## Calculated density and formation energy of crystals that contain thallium

The table below lists the calculated density and formation energy of 8 crystals that contain thallium, obtained with PET-OMAD-S in UPET.

| crystal | density (g/cm³) | formation energy (eV/atom) |
|---|---|---|
| TlBi2 (P6/mmm) | 11.33 | -0.04 |
| TlSe (I4/mcm) | 8.56 | -0.25 |
| Y2TlAg (Heusler) | 8.28 | -0.42 |
| TlAgSe2 (I-42d) | 6.88 | -0.15 |
| Li2TlSb (Heusler) | 6.74 | -0.43 |
| AlTlSeS (R3m) | 6.55 | -0.75 |
| LiTlSe2 (I-42d) | 5.73 | -0.59 |
| YTlBr4 (Cmmm) | 4.52 | -1.62 |

The density ranges from 4.52 g/cm³ for YTlBr4 up to 11.33 g/cm³ for TlBi2. Next, set formation energy against density. On the whole, the crystals with a higher formation energy are those with a higher density. Against the tendency, TlAgSe2 combines a higher formation energy than TlSe (-0.15 eV/atom against -0.25 eV/atom) with a density that is lower (6.88 g/cm³ against 8.56 g/cm³).